### Crystals that contain titanium compared by mean nearest-neighbour distance, Fermi velocity and density of states near the Fermi level

This brief covers 6 crystals that contain titanium. For each, it gives mean nearest-neighbour distance, Fermi velocity and density of states near the Fermi level. The values come from vdW-DF-cx calculations run in SIESTA 5.4.2.

| crystal | structure | mean nearest-neighbour distance (Å) | mean Fermi velocity (×10⁵ m/s) | DOS within 0.2 eV of the Fermi level (states/eV per atom) |
|---|---|---|---|---|
| TiTaSi2 | Cmmm | 2.575 | 4.522 | 0.5 |
| TiSe2 | CdI2 type | 2.564 | 3.715 | 0.3 |
| TiMnCo2 | Heusler | 2.496 | 2.795 | 0.5 |
| TiNbB | P3m1 | 2.227 | 2.735 | 0.7 |
| TiS | NiAs type | 2.464 | 2.715 | 0.6 |
| TiAl | P4/nmm | 2.821 | 2.692 | 0.9 |

At the top of the mean nearest-neighbour distance range is TiAl, with 2.821 Å. At the bottom is TiNbB, with 2.227 Å. The mean nearest-neighbour distance and the Fermi velocity show no clear relation in this table.